The table below lists the change in volume per atom and distance to the site's neighbours of 17 point defects in crystals that contain gallium, which we calculate with PET-OMat-S in UPET.

| crystal | crystal structure | defect | change in volume (%) | mean distance to neighbours (Å) |
|---|---|---|---|---|
| AlGa2P3 | P3m1 | 12.5% Si | -0.962 | 2.3089 |
| GaN | wurtzite | O-doped, cell of 36 atoms | 0.285 | 2.0580 |
| Ga3InN4 | R3m | 25% C | 1.541 | 2.1295 |
| Ga2SbP | R3m | 12.5% S | 1.093 | 2.5814 |
| GaSb | I-4m2 | Se-doped, +3% biaxial strain in the (001) plane, cell of 32 atoms | -0.200 | 2.6786 |
| Al5GaAs6 | Pmm2 | 20% Mg | 2.725 | 2.6468 |
| GaAlP2 | R3m | Cd-doped, cell of 28 atoms | 1.656 | 2.5673 |
| Al3Ga2N5 | R-3m | 16.7% Mg | 0.285 | 2.1636 |
| Ti2Ga | P6_3/mmc | In-doped, cell of 36 atoms | 1.209 | 2.8937 |
| GaIn2AsP2 | P3m1 | Pb-doped, cell of 36 atoms | 1.081 | 2.6781 |
| ZrGa6W | C2/m | 8.33% Ge | 0.604 | 2.8578 |
| GaAlN2 | P-4m2 | S-doped, cell of 32 atoms | 3.489 | 2.2601 |
| Ga2In3AsP4 | R3m | Si-doped, cell of 30 atoms | 0.395 | 2.4980 |
| Sc2AlGaN4 | I-4 | 25% Pb | 4.233 | 2.3212 |
| BaSrAlGa3 | P3m1 | Na-doped, cell of 24 atoms | -0.975 | 3.4849 |
| AlGaO3 | R32 | 25% Co | -1.658 | 1.9572 |
| ZnGaNO | Pca2_1 | Se-doped, cell of 32 atoms | 5.069 | 2.3883 |

The change in volume per atom is largest for Se-doped ZnGaNO, at 5.069 %, and smallest for AlGaO3 with 25% Co, at -1.658 %. In this table, the distance to the site's neighbours does not follow the change in volume per atom in any clear way.